Values of minimum direct gap and electron affinity for a set of films that contain oxygen

Below are the minimum direct gap and electron affinity of 12 films that contain oxygen, all calculated with PBE in SIESTA. The crystal structures were relaxed with PBEsol before these calculations.

```
crystal           crystal structure    film  minimum direct gap (eV)  electron affinity (eV)
MgGaInO4(11-20)                 R3m   5.0 Å                    1.626                     4.0
MgAlInO4(11-20)                 R3m   8.2 Å                    1.945                     3.7
ScGa2InO6(10-10)              P-3m1  11.5 Å                    2.008                     4.4
CdAs2O6(11-20)                P-31m   4.9 Å                    2.328                     5.1
YNbO4(100)                     P2_1   5.1 Å                    2.917                     3.8
Mg3ZnO4(110)                 P4/mmm   4.2 Å                    3.045                     2.1
Al2O3(001)                     C2/m   5.5 Å                    3.112                     3.5
LuNbO4(110)                I4_1/amd   7.6 Å                    3.576                     3.6
NaNbO3(10-11)                   R-3   8.9 Å                    3.934                     2.3
HfSiO4(110)                I4_1/amd   7.0 Å                    4.291                     3.5
AlHO2(001)                     Pa-3   9.5 Å                    4.349                     2.7
Sc2O3(0001)                    R-3c   7.1 Å                    4.984                     3.5
```

Broadly speaking, a crystal with a larger minimum direct gap has a smaller electron affinity, but the pattern is not strict. Compare HfSiO4(110) with Mg3ZnO4(110). The minimum direct gap of HfSiO4(110) is larger (4.291 eV against 3.045 eV), and still its electron affinity of 3.5 eV is larger than that of Mg3ZnO4(110), which is 2.1 eV.